### Computed density, volume per atom and band gap for crystals of space group Cmcm

The table below has 11 crystals of space group Cmcm in it. The columns are density, volume per atom and band gap. None of it is measured. It all comes from r2SCAN+D3(BJ)-ATM runs in the unnamed plane-wave code.

| crystal | density (g/cm³) | volume per atom (Å³) | band gap (eV) |
|---|---|---|---|
| MgSiO3 | 4.13 | 8.07 | 6.1 |
| MgTi2O5 | 3.68 | 11.27 | 3.3 |
| AsPO4 | 3.92 | 12.01 | 1.6 |
| YSc2N3 | 4.91 | 12.45 | 0.4 |
| MoB | 8.66 | 10.23 | 0.0 |
| Al2Cu | 4.63 | 14.05 | 0.0 |
| TaSe5 | 6.38 | 24.98 | 0.0 |
| Hf3AlN | 11.61 | 16.49 | 0.0 |
| SrPdS2O | 4.94 | 18.44 | 0.0 |
| CaPdS2O | 4.37 | 17.23 | 0.0 |
| BaPdS2O | 5.37 | 20.02 | 0.0 |

The density runs from 3.68 g/cm³ for MgTi2O5 up to 11.61 g/cm³ for Hf3AlN. Now compare the band gap with the density. A larger band gap mostly comes with a lower density. But look at YSc2N3 and CaPdS2O. YSc2N3 has the larger band gap, 0.4 eV against 0.0 eV. Yet its density is higher: 4.91 g/cm³ against 4.37 g/cm³. Mean density: 4.40 g/cm³ for the 6 crystals that contain oxygen, 7.24 g/cm³ for the others. Take CaPdS2O 4.37 g/cm³, SrPdS2O 4.94 g/cm³, BaPdS2O 5.37 g/cm³. One element swaps for the next one down the group. The density rises each time.

These results say nothing about whether the crystals can be made. Some of them have only been proposed on paper.